For 11 films that contain magnesium, the table gives the band gap and ionisation energy, all calculated in GPAW 26.7.0 at the PBE+D3(BJ) level. All geometries were relaxed with PBEsol first, and the values here were calculated on those.

```json
[
  {"crystal": "Mg2Si(110)", "crystal structure": "antifluorite", "film": "11.2 Å", "band gap (eV)": 0.16, "ionisation energy (eV)": 3.9},
  {"crystal": "Mg4ZnO5(100)", "crystal structure": "–", "film": "13 Å, Mg at the surface", "band gap (eV)": 0.22, "ionisation energy (eV)": 4.3},
  {"crystal": "KMgSb(10-10)", "crystal structure": "P6_3mc", "film": "8.3 Å", "band gap (eV)": 0.77, "ionisation energy (eV)": 2.6},
  {"crystal": "MgGeAs2(010)", "crystal structure": "Pna2_1", "film": "12.6 Å", "band gap (eV)": 1.09, "ionisation energy (eV)": 5.2},
  {"crystal": "MgHg2SeS2(11-20)", "crystal structure": "P3m1", "film": "8.4 Å", "band gap (eV)": 1.31, "ionisation energy (eV)": 5.7},
  {"crystal": "MgZnHgTe3(11-20)", "crystal structure": "P3m1", "film": "9.0 Å", "band gap (eV)": 1.53, "ionisation energy (eV)": 5.3},
  {"crystal": "Mg4CdO5(10-10)", "crystal structure": "–", "film": "14 Å, Cd at the surface", "band gap (eV)": 1.53, "ionisation energy (eV)": 5.4},
  {"crystal": "MgSnO2(010)", "crystal structure": "P2_1/m", "film": "3.5 Å", "band gap (eV)": 1.71, "ionisation energy (eV)": 4.7},
  {"crystal": "MgCdTe2(110)", "crystal structure": "I-42d", "film": "11.4 Å", "band gap (eV)": 1.94, "ionisation energy (eV)": 5.5},
  {"crystal": "MgO(10-10)", "crystal structure": "–", "film": "14 Å, Mg at the surface", "band gap (eV)": 2.94, "ionisation energy (eV)": 5.4},
  {"crystal": "MgZnSe2(11-20)", "crystal structure": "R3m", "film": "4.1 Å", "band gap (eV)": 2.97, "ionisation energy (eV)": 6.1}
]
```

The ionisation energy ranges from 2.6 eV for KMgSb(10-10) up to 6.1 eV for MgZnSe2(11-20). The band gap and the ionisation energy mostly move together, so a larger band gap usually means a higher ionisation energy. Not every pair fits. The band gap of MgSnO2(010) is larger than that of MgHg2SeS2(11-20) (1.71 eV against 1.31 eV), and still the ionisation energy of MgSnO2(010) is lower (4.7 eV against 5.7 eV).